**Results for crystals that contain oxygen: effective hole mass and minimum direct gap**

Below, the effective hole mass and minimum direct gap are listed for 9 crystals that contain oxygen. These values were obtained from calculations with vdW-DF in SIESTA. The calculations were done on structures that had previously been relaxed with PBEsol.

\begin{tabular}{lrrr}
\hline
crystal & structure & hole mass (mₑ) & minimum direct gap (eV) \\
\hline
YVPb2O6 & Amm2 & 0.77 & 2.718 \\
NbPb2BiO6 & Amm2 & 0.63 & 1.880 \\
ScNbPb2O6 & Amm2 & 0.61 & 2.769 \\
Li2TaNbO6 & R3 & 2.07 & 3.519 \\
YNbPb2O6 & Amm2 & 0.73 & 3.244 \\
VAlO4 & I4\_1/a & 1.61 & 2.033 \\
Ta2O5 & Pmmn & 2.22 & 2.904 \\
YAl2Ga5O12 & R3 & 3.44 & 3.420 \\
Zn4CdO5 & Cm & 0.39 & 0.727 \\
\hline
\end{tabular}

Where the effective hole mass is larger, the minimum direct gap is mostly larger too. Against this tendency, VAlO4 has a larger effective hole mass than ScNbPb2O6 (1.61 mₑ against 0.61 mₑ) and still a smaller minimum direct gap (2.033 eV against 2.769 eV).